This table gives the Young's modulus, mean nearest-neighbour distance and Poisson's ratio for 6 crystals with the bcc structure. The values come from calculations with MEAM, done in LAMMPS.

| crystal | Young's modulus (GPa) | mean nearest-neighbour distance (Å) | Poisson's ratio |
|---|---|---|---|
| Mg | 48.1 | 3.0954 | 0.286 |
| Nb | 90.3 | 2.8600 | 0.413 |
| V | 141.3 | 2.5980 | 0.352 |
| Cr | 306.6 | 2.4950 | 0.233 |
| Fe | 221.9 | 2.4800 | 0.285 |
| Co | 209.6 | 2.4316 | 0.323 |

The Poisson's ratio is highest for Nb, with 0.413. It is lowest for Cr, with 0.233. Crystals with a higher Poisson's ratio mostly have a lower Young's modulus. There are exceptions. V does not fit the pattern when set beside Mg. Its Poisson's ratio is higher (0.352 against 0.286). Its Young's modulus is higher (141.3 GPa against 48.1 GPa). The Poisson's ratio is almost equal for Mg (0.286) and Fe (0.285). The Young's modulus, however, is 48.1 GPa for Mg and 221.9 GPa for Fe.